For 19 single layers that contain oxygen, the minimum direct gap, electron affinity and energy above the bulk were computed with PBE+D3(BJ) using VASP 6.6.1, and the results are given in the table.

```
crystal   minimum direct gap (eV)  electron affinity (eV)  energy above the bulk (J/m²)
LaBiS2O                       0.9                   4.250                         0.694
CdBiClO2                      3.2                   3.721                         0.802
CaH2O2                        3.7                   1.202                         0.487
ZnSn2O3                       2.3                   2.913                         0.335
ZrHfO4                        4.6                   3.375                         0.337
In2Cd2O5                      1.0                   6.825                         0.374
MgCdH4O4                      2.6                   1.663                         0.556
LaIO                          3.4                   3.132                         0.320
WO2                           1.9                   4.974                         0.471
Hg6Si2O7                      2.2                   3.547                         1.216
Si3As2O9                      5.3                   1.501                         0.442
SrBi2O4                       3.1                   1.672                         0.455
NiO2                          1.5                   6.898                         0.316
SnO2                          3.2                   5.728                         0.314
LiPH2O2                       5.4                   0.901                         0.222
SrH4O3                        4.4                   1.374                         0.609
SbBrO                         2.8                   4.943                         0.310
NbI2O                         0.9                   4.436                         0.288
PtO2                          2.1                   5.304                         0.445
```

Among these crystals, NiO2 shows the largest electron affinity (6.898 eV), while LiPH2O2 shows the smallest (0.901 eV). As a rule, though with some exceptions, the electron affinity is smaller for crystals whose minimum direct gap is larger. Compared with Hg6Si2O7, SnO2 has a larger minimum direct gap (3.2 eV versus 2.2 eV) but a larger electron affinity (5.728 eV versus 3.547 eV), contrary to the general pattern. In the case of CdBiClO2 and ZnSn2O3, too, the expected relation does not hold. The minimum direct gap of CdBiClO2 is larger (3.2 eV versus 2.3 eV for ZnSn2O3), but the electron affinity of CdBiClO2 is larger (3.721 eV versus 2.913 eV).